**Crystals that contain tin: calculated effective electron mass, minimum optical phonon frequency, electronic permittivity and birefringence**

Using VASP with PBEsol, effective electron mass, minimum optical phonon frequency, electronic permittivity and birefringence were calculated for 6 crystals that contain tin. The table gives the results.

```json
[
  {"crystal": "CaSnB2O6 (R-3)", "electron mass (mₑ)": 0.69, "min. optical phonon at Γ (cm⁻¹)": 164, "electronic relative permittivity": 3.3, "birefringence, extraordinary less ordinary index": -0.15},
  {"crystal": "SrHf2SnO6 (P4/mmm)", "electron mass (mₑ)": 0.62, "min. optical phonon at Γ (cm⁻¹)": -144, "electronic relative permittivity": 5.7, "birefringence, extraordinary less ordinary index": -0.07},
  {"crystal": "Tl2SnCl6 (Fm-3m)", "electron mass (mₑ)": 0.42, "min. optical phonon at Γ (cm⁻¹)": -27, "electronic relative permittivity": 4.1, "birefringence, extraordinary less ordinary index": 0.00},
  {"crystal": "TaCoSn (half-Heusler)", "electron mass (mₑ)": 1.20, "min. optical phonon at Γ (cm⁻¹)": 185, "electronic relative permittivity": 21.2, "birefringence, extraordinary less ordinary index": 0.00},
  {"crystal": "MgSnO3 (cubic perovskite)", "electron mass (mₑ)": 0.22, "min. optical phonon at Γ (cm⁻¹)": -250, "electronic relative permittivity": 4.2, "birefringence, extraordinary less ordinary index": 0.00},
  {"crystal": "Li2SnF6 (P-31m)", "electron mass (mₑ)": 0.79, "min. optical phonon at Γ (cm⁻¹)": 166, "electronic relative permittivity": 2.3, "birefringence, extraordinary less ordinary index": 0.00}
]
```

Broadly, where the effective electron mass is larger, the minimum optical phonon frequency is higher too. Not every pair fits. SrHf2SnO6 has 0.62 mₑ for the effective electron mass and Tl2SnCl6 has 0.42 mₑ, but the minimum optical phonon frequency of SrHf2SnO6 (−144 cm⁻¹) is lower than that of Tl2SnCl6 (−27 cm⁻¹).

Splitting the table, the 3 crystals that contain oxygen give a mean effective electron mass of 0.51 mₑ, and the remaining ones 0.80 mₑ. At 1.20 mₑ, the effective electron mass of TaCoSn is the largest in the set, while MgSnO3 sits at the bottom with 0.22 mₑ. In the phonon table, a negative frequency stands for an imaginary one. Any such entry means the structure is not stable in this form.